We ran PET-OMat-S calculations in UPET 0.3.1 on 9 crystals of space group I4_1/amd that contain oxygen, and what you see in the table are the resulting volume per atom and lattice thermal conductivity at 300 K. You get the mean atomic mass straight from the formula, so it isn't a calculated result.

```
crystal  volume per atom (Å³)  mean atomic mass (u)  lattice thermal conductivity at 300 K (W/(m K))
LiAlO2                  8.025                  16.5                                             19.2
LiGaO2                  9.048                  27.2                                              7.8
HfSiO4                 10.971                  45.1                                             16.3
TiO2                   11.722                  26.6                                              7.5
ScVO4                  12.186                  26.6                                              2.9
HfTiO4                 12.344                  48.4                                              1.8
YVO4                   13.751                  34.0                                              7.0
BiVO4                  14.857                  54.0                                              1.9
LaVO4                  15.606                  42.3                                              6.3
```

Among these crystals, LiAlO2 has the highest lattice thermal conductivity at 300 K, 19.2 W/(m K), while HfTiO4 has the lowest, 1.8 W/(m K). There's a tendency here in the other direction. Where the volume per atom is larger, the lattice thermal conductivity at 300 K is usually lower.

Not every crystal fits, though. LaVO4 has a volume per atom of 15.606 Å³ against 12.344 Å³ for HfTiO4, but its lattice thermal conductivity at 300 K, at 6.3 W/(m K), is higher than the 1.8 W/(m K) of HfTiO4. Another case of the same kind is YVO4 next to ScVO4. Here YVO4 sits at 13.751 Å³ in volume per atom and ScVO4 at 12.186 Å³, so YVO4 is the one whose volume per atom is larger. Even so, YVO4 has a lattice thermal conductivity at 300 K of 7.0 W/(m K), which is higher than the 2.9 W/(m K) of ScVO4.